Listed below are the band gap, density, formation energy and mean nearest-neighbour distance of 10 crystals that contain aluminium, as calculated with LDA+SOC in the unnamed code.

| crystal | band gap (eV) | density (g/cm³) | formation energy (eV/atom) | mean nearest-neighbour distance (Å) |
|---|---|---|---|---|
| Zn3Al (Cu3Au type) | 0.000 | 6.54 | 0.0297 | 2.7163 |
| AlCu3 (Cu3Au type) | 0.000 | 7.81 | -0.1990 | 2.5381 |
| Al4SbAs3 (P-43m) | 0.503 | 3.97 | -0.3652 | 2.4757 |
| ThAl2 (P6/mmm) | 0.000 | 7.10 | -0.4252 | 2.7578 |
| Al2TeSe (P-6m2) | 0.599 | 4.03 | -0.4686 | 2.5304 |
| Al2AsP (P3m1) | 1.502 | 3.14 | -0.5278 | 2.3773 |
| Al4TeSe2S (P3m1) | 0.167 | 3.60 | -0.6185 | 2.4539 |
| AlPd3 (I4/mcm) | 0.000 | 10.33 | -0.6670 | 2.5278 |
| AlPt3 (I4/mcm) | 0.000 | 17.83 | -0.6877 | 2.6082 |
| Al2SeS (P-6m2) | 1.034 | 3.06 | -0.8110 | 2.3636 |

The density is highest for AlPt3 (17.83 g/cm³) and lowest for Al2SeS (3.06 g/cm³). Across the table, a larger band gap mostly coincides with a lower density. One deviation is seen for Al2TeSe compared with Al4TeSe2S: the band gap is larger for Al2TeSe (0.599 eV) than for Al4TeSe2S (0.167 eV), whereas the density of Al2TeSe (4.03 g/cm³) is higher than that of Al4TeSe2S (3.60 g/cm³). For the remaining crystals the mean density is 8.10 g/cm³, whereas for the 3 crystals that contain selenium it is 3.56 g/cm³.